**Data set: maximum zone-centre phonon frequency without LO shift, elastic constant C11 and Young's modulus of crystals that contain fluorine**

For 6 crystals that contain fluorine, we report the maximum zone-centre phonon frequency without LO shift, elastic constant C11 and Young's modulus as obtained from calculations with PBE+D3, run in SIESTA.

| crystal | structure | max. phonon at Γ, no LO shift (cm⁻¹) | C11 (GPa) | Young's modulus (GPa) |
|---|---|---|---|---|
| MgZnPF | P-6m2 | 386.90 | 130.7 | 85.6 |
| CsNaF2 | P4/mmm | 257.42 | 51.1 | 38.8 |
| CsKF2 | P4/mmm | 197.32 | 44.8 | 32.7 |
| CsAgF2 | P4/mmm | 268.06 | 49.4 | 31.1 |
| CsRbF2 | P4/mmm | 168.33 | 37.0 | 30.2 |
| BaCaCl2F2 | R3m | 297.97 | 63.5 | 21.9 |

Across the table, crystals with a higher elastic constant C11 tend to have a higher maximum zone-centre phonon frequency without LO shift as well, although the trend is not strict. An example that runs the other way is CsNaF2, whose elastic constant C11 of 51.1 GPa is higher than the 49.4 GPa of CsAgF2, while its maximum zone-centre phonon frequency without LO shift, 257.42 cm⁻¹, is lower than the 268.06 cm⁻¹ found for CsAgF2. In the series CsNaF2 257.42 cm⁻¹, CsKF2 197.32 cm⁻¹, CsRbF2 168.33 cm⁻¹, where only one element changes as it moves down its group, the maximum zone-centre phonon frequency without LO shift falls at every step. The maximum zone-centre phonon frequency without LO shift is highest for MgZnPF, with 386.90 cm⁻¹, and lowest for CsRbF2, with 168.33 cm⁻¹.